## Mean nearest-neighbour distance, band gap and electron affinity for a set of films with (11-20) faces that contain oxygen

Calculations with r2SCAN, performed in VASP, provide the mean nearest-neighbour distance, band gap and electron affinity of the 8 films with (11-20) faces that contain oxygen gathered in the following table.

| crystal | crystal structure | film | mean nearest-neighbour distance (Å) | band gap (eV) | electron affinity (eV) |
|---|---|---|---|---|---|
| LiTaO2(11-20) | P6_3/mmc | 7.2 Å | 1.979 | 0.262 | 2.85 |
| BaSrO2(11-20) | P-6m2 | 9.1 Å | 2.489 | 1.303 | 0.88 |
| MgZnO2(11-20) | P-6m2 | 5.2 Å | 1.962 | 1.799 | 3.18 |
| ScInO3(11-20) | P3m1 | 10.1 Å | 2.060 | 2.211 | 2.34 |
| NaSbO3(11-20) | R-3 | 10.7 Å | 2.028 | 2.696 | 4.64 |
| MgO(11-20) | wurtzite | 6.6 Å | 1.916 | 3.702 | 2.19 |
| MgScGaO4(11-20) | R3m | 6.6 Å | 1.927 | 3.787 | 2.32 |
| KBrO3(11-20) | R3m | 5.9 Å | 1.880 | 4.941 | 2.00 |

On the whole, the mean nearest-neighbour distance is smaller where the band gap is larger, although the trend is not strict. An example of an exception is provided by ScInO3(11-20) and LiTaO2(11-20). The band gap is larger for ScInO3(11-20) (2.211 eV) than for LiTaO2(11-20) (0.262 eV), but the mean nearest-neighbour distance is larger for ScInO3(11-20), at 2.060 Å against 1.979 Å. NaSbO3(11-20) and MgZnO2(11-20) form one more exception. The band gap is larger for NaSbO3(11-20) (2.696 eV) than for MgZnO2(11-20) (1.799 eV), whereas the mean nearest-neighbour distance of NaSbO3(11-20) is larger, with 2.028 Å against 1.962 Å for MgZnO2(11-20). The largest mean nearest-neighbour distance in the table belongs to BaSrO2(11-20) (2.489 Å), and the smallest to KBrO3(11-20) (1.880 Å).